For 10 sheets that contain antimony I computed the ionisation energy and minimum direct gap with PBE+D3(BJ) in GPAW 26.7.0. The table gives the results.

| crystal | form | ionisation energy (eV) | minimum direct gap (eV) |
|---|---|---|---|
| SbBrO | 2 layers | 6.61 | 2.266 |
| YSbI6 | single layer | 6.24 | 2.768 |
| SrSbSe3 | 2 layers | 5.96 | 1.594 |
| InSb2Se4Br | single layer | 5.59 | 1.350 |
| Bi2Sb4Te3Se6 | 2 layers | 5.20 | 0.517 |
| Sb2Se3 | parallel, Se over a deeper Se | 5.17 | 0.334 |
| Sb6Te8S | single layer | 4.91 | 0.850 |
| Bi2Sb4Te7Se2 | 2 layers | 4.82 | 0.450 |
| BiSb3Te5Se | 2 layers | 4.75 | 0.402 |
| NaSbTeSe | 2 layers | 4.66 | 0.222 |

The ionisation energy and the minimum direct gap tend to go together: a higher ionisation energy mostly comes with a larger minimum direct gap. An exception to this tendency: Sb2Se3 has an ionisation energy of 5.17 eV, above the 4.82 eV of Bi2Sb4Te7Se2, but its minimum direct gap (0.334 eV) is smaller than that of Bi2Sb4Te7Se2 (0.450 eV). For the 5 crystals that contain tellurium, the ionisation energy averages 4.87 eV, while the others average 5.91 eV. SbBrO has the highest ionisation energy in the table (6.61 eV), and NaSbTeSe has the lowest ionisation energy (4.66 eV).